## Films with (11-20) faces and their calculated electron affinity and band gap

Calculations with rSCAN in GPAW 26.7.0 provide the electron affinity and band gap of the 14 films with (11-20) faces compiled below. The crystal structures had been relaxed beforehand with PBE.

```
crystal           crystal structure                     film  electron affinity (eV)  band gap (eV)
AlB2SbP2(11-20)                P3m1                    7.2 Å                    4.61           0.52
Ga2AsN(11-20)                  P3m1                    7.3 Å                    4.51           0.75
SnGeSiC(11-20)                  R3m                    7.5 Å                    4.41           0.32
ZnCdSe2(11-20)                  R3m                    8.4 Å                    4.16           1.93
AlGa2SbP2(11-20)               P3m1                    8.1 Å                    4.13           1.21
AlGaSbP(11-20)                  R3m                    8.3 Å                    4.09           1.22
Ga3AsP2(11-20)                 P3m1                    7.9 Å                    4.09           1.48
GaCuTe2(11-20)                 R-3m                    4.0 Å                    3.93           1.49
AlP(11-20)                 wurtzite                   11.7 Å                    3.90           2.19
Cd2TeS(11-20)                   R3m                    4.4 Å                    3.65           2.36
CaGa2Sb2(11-20)                R-3m                    4.4 Å                    3.48           1.02
BeTe(11-20)                wurtzite                   14.0 Å                    3.08           2.49
AlN(11-20)                        –  11 Å, Al at the surface                    2.61           3.46
AlBN2(11-20)                    R3m                    8.6 Å                    2.34           2.97
```

The band gap ranges from 0.32 eV for SnGeSiC(11-20) to 3.46 eV for AlN(11-20). For the majority of entries, a larger electron affinity is accompanied by a smaller band gap. The tendency does not hold for ZnCdSe2(11-20) relative to CaGa2Sb2(11-20): with 4.16 eV against 3.48 eV, ZnCdSe2(11-20) has the larger electron affinity, but its band gap of 1.93 eV is larger than that of CaGa2Sb2(11-20), 1.02 eV. For the 4 crystals that contain antimony, the band gap averages 0.99 eV. The other crystals average 1.94 eV.